For 15 crystals of space group Pm that contain silicon, the lattice parameter b and volume per atom were calculated with vdW-DF-C09 using SIESTA 5.4.2, and the results are given below. The results say nothing about whether all of these crystals can be made, and some of them exist only on paper.

```
crystal       b (Å)  volume per atom (Å³)
BaZrAl4SiGe3   4.22                 21.44
BaZrAl4Si3Ge   4.20                 21.00
PtIr2RuSi4     3.21                 14.24
NiPtIr2Si4     3.48                 14.04
CoPtIr2Si4     3.36                 13.88
NiPd3Pt2Si3    3.50                 13.72
SiGe3Sn2N8     3.18                 13.56
NiPd3Ir2Si3    3.64                 13.56
NiPd3Ru2Si3    3.71                 13.41
Co2NiPd3Si3    3.50                 12.59
Co2NiPtSi4     3.31                 12.59
Si2Ge3SnN8     3.09                 12.51
SiGe5N8        3.08                 12.31
Si3Ge3N8       3.01                 11.61
Hf2WSiO8       3.01                 11.04
```

The lattice parameter b generally follows the volume per atom: a larger volume per atom mostly comes with a larger lattice parameter b. PtIr2RuSi4 has a larger volume per atom than NiPd3Ru2Si3 (14.24 Å³ against 13.41 Å³), yet its lattice parameter b is smaller: 3.21 Å against 3.71 Å. A mean lattice parameter b of 3.09 Å holds for the 4 crystals that contain nitrogen, and a mean of 3.56 Å for all others.